### Results for crystals that contain gold: volume per atom, elastic constant C44 and longitudinal speed of sound

We calculate the volume per atom, elastic constant C44 and longitudinal speed of sound of 7 crystals that contain gold with MACE-MPA-0, using MACE 0.3.16, and collect the results in the table below.

| crystal | structure | volume per atom (Å³) | C44 (GPa) | longitudinal speed of sound (km/s) |
|---|---|---|---|---|
| GaAuO2 | R-3m | 12.6 | 32 | 4.471 |
| Mn2Ni3Au3 | P-4m2 | 14.4 | 71 | 4.155 |
| Co2AuSn | P4/mmm | 14.7 | 84 | 3.959 |
| In2Ni3Au | P6/mmm | 17.2 | 35 | 4.007 |
| InNi2AuSb | P3m1 | 17.5 | 37 | 3.877 |
| AgAuPd2Sn | P3m1 | 19.6 | 19 | 3.320 |
| InAuPd2Sn | P3m1 | 20.0 | 19 | 3.323 |

In most cases a larger volume per atom comes with a lower longitudinal speed of sound. In2Ni3Au departs from this tendency. Its volume per atom is larger than that of Co2AuSn (17.2 Å³ against 14.7 Å³), but its longitudinal speed of sound is higher (4.007 km/s against 3.959 km/s). Averaging over the 3 crystals that contain indium, we obtain a volume per atom of 18.2 Å³. The remaining crystals average 15.3 Å³.

These results say nothing about whether all the crystals can be made. Some of them have never left the page.